# Crystals of space group Pm-3: lattice parameter a, elastic constant C12 and maximum zone-centre phonon frequency without LO shift

The table below gives the lattice parameter a, elastic constant C12 and maximum zone-centre phonon frequency without LO shift of 13 crystals of space group Pm-3. All values were obtained from PET-OMat-S calculations carried out in UPET 0.3.1.

| crystal | a (Å) | C12 (GPa) | max. phonon at Γ, no LO shift (cm⁻¹) |
|---|---|---|---|
| Ta6GaPb | 5.2878 | 138.2 | 204.7 |
| Nb6AlIn | 5.2743 | 116.2 | 266.7 |
| Ta6GeSn | 5.2567 | 143.4 | 209.2 |
| Ta6AlGa | 5.2005 | 155.2 | 282.2 |
| Ta6AlPt | 5.1916 | 102.8 | 283.9 |
| Nb6ZnNi | 5.1446 | 91.7 | 261.3 |
| Ta6ZnNi | 5.1330 | 88.4 | 246.4 |
| Ti6ZnNi | 4.9971 | 62.8 | 292.1 |
| PtIrMo6 | 4.9921 | 191.1 | 252.5 |
| AlPtMo6 | 4.9901 | 143.1 | 333.0 |
| V6SnSb | 4.9494 | 116.7 | 256.2 |
| CoRhMo6 | 4.9262 | 175.2 | 273.9 |
| Cr6InSi | 4.6704 | 117.1 | 370.7 |

No clear relationship between the elastic constant C12 and the lattice parameter a is apparent in this table. The mean elastic constant C12 is 81.0 GPa for the 3 crystals that contain zinc and 139.9 GPa for those that do not.